Crystals of space group R-3: effective electron mass, effective hole mass and minimum direct gap

For 13 crystals of space group R-3, the table gives effective electron mass, effective hole mass and minimum direct gap as calculated with LDA in VASP.

```
crystal        electron mass (mₑ)  hole mass (mₑ)  minimum direct gap (eV)
HgSnS3                      0.080           0.389                      0.6
TaSn2BiO6                   1.087           0.564                      2.1
MgGeS3                      0.454           0.653                      1.0
TaNbH2O6                    0.515           0.739                      2.6
Ba3CaO8                     0.673           1.222                      2.5
La2ScGaO6                   2.117           1.293                      4.4
YScB2O6                     1.458           1.507                      4.6
CaMg3O8                     1.592           1.536                      3.4
TaNbAg2O6                   0.440           1.579                      1.4
ScInO3                      0.454           1.797                      3.6
Li2NbVO6                    0.552           1.862                      1.5
Ba6Na2BiSbO12               0.649           2.187                      2.4
Sc3AlO6                     2.280           2.458                      4.2
```

With 2.280 mₑ, Sc3AlO6 has the largest effective electron mass in the table, while HgSnS3 has the smallest, 0.080 mₑ. The effective electron mass and the minimum direct gap tend to rise together: a crystal whose effective electron mass is larger usually has a larger minimum direct gap. Against the trend, the minimum direct gap of TaSn2BiO6 (2.1 eV) is smaller than that of ScInO3 (3.6 eV), even though the effective electron mass of TaSn2BiO6 is larger, 1.087 mₑ against 0.454 mₑ. For the 4 crystals that contain scandium, the mean effective electron mass comes to 1.577 mₑ. The other crystals give a mean of 0.671 mₑ.